Maximum shift of a host atom, defect formation energy and outward shift of the neighbours computed for molybdenum vacancies

Calculations with SevenNet-l3i5+D3(BJ) in SevenNet give the maximum shift of a host atom, defect formation energy and outward shift of the neighbours of the 11 molybdenum vacancies shown in the table.

```
crystal,crystal structure,defect,max. shift of a host atom (Å),defect formation energy (eV),mean outward shift of neighbours (Å)
WMoSe2S2,Pm,"Mo vacancy (next to 2 S and 4 Se), cell of 23 atoms",0.10,4.0,-0.070
W2Mo2Se7S,P3m1,"Mo vacancy (next to 3 S and 3 Se), cell of 35 atoms",0.10,4.2,-0.059
Mo2SeS3,P3m1,"Mo vacancy (next to 6 S), cell of 23 atoms",0.05,5.0,-0.038
WMoTeSe3,P3m1,"Mo vacancy (next to 3 Se and 3 Te), cell of 35 atoms",0.11,2.6,-0.102
WMoSe4,P-6m2,"Mo vacancy, cell of 23 atoms",0.06,3.7,-0.064
WMo3S8,Pmm2,"Mo vacancy (site 1 of 3), cell of 23 atoms",0.06,5.1,-0.050
Mo2TeSeS2,P3m1,"Mo vacancy (next to 3 S and 3 Se), cell of 23 atoms",0.10,4.2,-0.029
Mo4Se7S,P3m1,"Mo vacancy (site 2 of 4), cell of 35 atoms",0.09,3.6,-0.084
WMoTeS3,P3m1,"Mo vacancy, cell of 23 atoms",0.06,4.9,-0.030
MoSe2,P6_3/mmc,"Mo vacancy, cell of 23 atoms",0.06,3.6,-0.060
Mo2Se3S,P3m1,"Mo vacancy (next to 3 S and 3 Se), cell of 23 atoms",0.09,4.2,-0.046
```

The outward shift of the neighbours and the defect formation energy tend to rise together: where the outward shift of the neighbours is larger, the defect formation energy is usually higher too. An exception: the Mo vacancy in Mo2TeSeS2 has a larger outward shift of the neighbours than the Mo vacancy in WMo3S8 (−0.029 Å and −0.050 Å), but the defect formation energy of the Mo vacancy in Mo2TeSeS2, 4.2 eV, is lower than that of the Mo vacancy in WMo3S8, 5.1 eV. The mean outward shift of the neighbours is −0.051 Å over the 8 crystals that contain sulfur and −0.075 Å over the rest.

The defect energies are for neutral defects, with atoms exchanged with the pure elements.